Band gap, ionisation energy and electron affinity of films with (100) faces

In this section we compare 9 films with (100) faces. With HSE06 in VASP, we calculate their band gap, ionisation energy and electron affinity, which the table lists. Before these calculations, we relax the crystal structures with PBEsol.

```
crystal          crystal structure                     film  band gap (eV)  ionisation energy (eV)  electron affinity (eV)
Pb2SeS(100)                 P4/nmm                    6.4 Å           0.95                   4.714                   3.762
Sc2GeS4(100)                 I-4m2                    7.8 Å           1.39                   4.971                   3.577
Rb3Tl2AuS3(100)                  –  10 Å, Tl at the surface           0.77                   5.037                   4.267
TaBiTe4(100)                Pmn2_1                    7.7 Å           0.99                   5.155                   4.170
GaIn2As3(100)                I-4m2                    8.4 Å           1.56                   5.257                   3.693
ZrO2(100)                 P4_2/nmc                    5.4 Å           4.03                   5.653                   1.618
Ta2FeO6(100)              P4_2/mnm                    9.6 Å           1.93                   6.580                   4.649
CsHF2(100)                       –    9 Å, F at the surface           8.11                   9.052                   0.946
MgGeO3(100)                   C2/m                   18.5 Å           4.62                   9.211                   4.596
```

The largest band gap we find is that of CsHF2(100), 8.11 eV, and the smallest band gap is that of Rb3Tl2AuS3(100), 0.77 eV. Most crystals follow one pattern here: the larger the band gap, the higher the ionisation energy. Pb2SeS(100) does not follow this trend. Its band gap is larger than that of Rb3Tl2AuS3(100) (0.95 eV against 0.77 eV), but its ionisation energy is lower (4.714 eV against 5.037 eV). Taking the 3 crystals that contain sulfur as one group, we obtain a mean band gap of 1.04 eV. The other crystals give 3.54 eV.